What we had here were 16 point defects in crystals that contain molybdenum, and for each of them we calculated the distance to the site's neighbours and change in volume per atom with PBEsol, using VASP.

```json
[
  {"crystal": "TiMoC2", "crystal structure": "R-3m", "defect": "Pb-doped, cell of 28 atoms", "mean distance to neighbours (Å)": 2.303, "change in volume (%)": 3.55},
  {"crystal": "W2MoSi6", "crystal structure": "C222", "defect": "Sb-doped, cell of 36 atoms", "mean distance to neighbours (Å)": 2.714, "change in volume (%)": 2.15},
  {"crystal": "Ta2WMo", "crystal structure": "C2/m", "defect": "12.5% Bi", "mean distance to neighbours (Å)": 2.875, "change in volume (%)": 1.56},
  {"crystal": "TiAl4Mo", "crystal structure": "Amm2", "defect": "25% W, −1% biaxial strain in the (010) plane", "mean distance to neighbours (Å)": 2.795, "change in volume (%)": -0.07},
  {"crystal": "TaAl5CuMo", "crystal structure": "P4/mmm", "defect": "Ga-doped, cell of 32 atoms", "mean distance to neighbours (Å)": 2.775, "change in volume (%)": -0.11},
  {"crystal": "TaCo2Mo", "crystal structure": "Cmmm", "defect": "12.5% Pd", "mean distance to neighbours (Å)": 2.698, "change in volume (%)": 2.24},
  {"crystal": "Nb3Mo3C5N", "crystal structure": "P31m", "defect": "16.7% Bi", "mean distance to neighbours (Å)": 2.496, "change in volume (%)": 3.17},
  {"crystal": "Re3MoO12", "crystal structure": "Pmmm", "defect": "Nb-doped, cell of 32 atoms", "mean distance to neighbours (Å)": 1.950, "change in volume (%)": 1.40},
  {"crystal": "WMo3N4", "crystal structure": "P-3m1", "defect": "V-doped, cell of 32 atoms", "mean distance to neighbours (Å)": 2.158, "change in volume (%)": -0.90},
  {"crystal": "LiMoC2", "crystal structure": "R-3m", "defect": "W-doped, cell of 28 atoms", "mean distance to neighbours (Å)": 2.093, "change in volume (%)": 0.36},
  {"crystal": "NbMo", "crystal structure": "Cmm2", "defect": "16.7% W", "mean distance to neighbours (Å)": 2.742, "change in volume (%)": -0.75},
  {"crystal": "Nb3Al2Mo3", "crystal structure": "Pmm2", "defect": "12.5% Ge", "mean distance to neighbours (Å)": 2.805, "change in volume (%)": -0.21},
  {"crystal": "HfMoSi", "crystal structure": "Pnma", "defect": "25% Al", "mean distance to neighbours (Å)": 2.721, "change in volume (%)": 1.70},
  {"crystal": "TaCo3Ni3Mo", "crystal structure": "Amm2", "defect": "V-doped, cell of 32 atoms", "mean distance to neighbours (Å)": 2.498, "change in volume (%)": -1.14},
  {"crystal": "MgMoO4", "crystal structure": "P2/c", "defect": "12.5% P", "mean distance to neighbours (Å)": 2.222, "change in volume (%)": 9.93},
  {"crystal": "BaSrNiMoO6", "crystal structure": "F-43m", "defect": "Co-doped, cell of 40 atoms", "mean distance to neighbours (Å)": 2.029, "change in volume (%)": 0.16}
]
```

For distance to the site's neighbours, the range ran from 1.950 Å for Nb-doped Re3MoO12 up to 2.875 Å for Ta2WMo with 12.5% Bi. Here distance to the site's neighbours did not follow change in volume per atom in either direction in any clear way. Among the 3 crystals that contain oxygen, the average distance to the site's neighbours was 2.067 Å, against 2.590 Å among all the others.